# Electron affinity, mean nearest-neighbour distance, minimum direct gap and surface energy in films that contain tellurium, computed values

The table lists electron affinity, mean nearest-neighbour distance, minimum direct gap and surface energy for 12 films that contain tellurium, all calculated at the PBE level with the unnamed plane-wave code.

\begin{tabular}{lrrrrrr}
\hline
crystal & crystal structure & film & electron affinity (eV) & mean nearest-neighbour distance (Å) & minimum direct gap (eV) & surface energy (J/m²) \\
\hline
Be3CdTe2S2(11-20) & R3m & 3.9 Å & 3.294 & 2.1995 & 2.645 & 0.193 \\
Zn3Cd3TeSe3S2(10-10) & P31m & 12.6 Å & 4.166 & 2.4488 & 1.520 & 0.247 \\
ZnCd3Te2Se2(11-20) & P3m1 & 6.7 Å & 3.867 & 2.6261 & 1.728 & 0.152 \\
GeSnTeSe(11-20) & R3m & 6.4 Å & 4.181 & 2.6639 & 0.891 & 0.310 \\
MgCd4Te4S(010) & Cm & 9.1 Å & 3.929 & 2.6889 & 1.603 & 0.220 \\
Cd2Hg2Te3Se(11-20) & R3m & 4.6 Å & 3.824 & 2.7261 & 1.482 & 0.110 \\
CdHg2Te2Se(11-20) & P3m1 & 9.2 Å & 4.363 & 2.7336 & 0.822 & 0.121 \\
ZrGeTe4(110) & Cmc2\_1 & 11.6 Å & 4.256 & 2.7458 & 0.519 & 0.503 \\
Ge2Sb2Te5(010) & Cm & 6.1 Å & 3.784 & 2.7670 & 0.772 & 0.075 \\
InMo3Te3(0001) & P6\_3/m & 9.2 Å & 4.309 & 2.7803 & 0.174 & 0.752 \\
GeSnSb2Te5(010) & Cm & 6.2 Å & 3.732 & 2.8088 & 0.848 & 0.076 \\
Sn4PbTe4Se(110) & I4mm & 12.8 Å & 3.695 & 2.9667 & 0.524 & 0.053 \\
\hline
\end{tabular}

The electron affinity ranges from 3.294 eV for Be3CdTe2S2(11-20) to 4.363 eV for CdHg2Te2Se(11-20). Broadly, where the electron affinity is larger, the surface energy is higher too. CdHg2Te2Se(11-20) and Zn3Cd3TeSe3S2(10-10) go against this: CdHg2Te2Se(11-20) has the larger electron affinity (4.363 eV against 4.166 eV), yet its surface energy is lower, 0.121 J/m² against 0.247 J/m².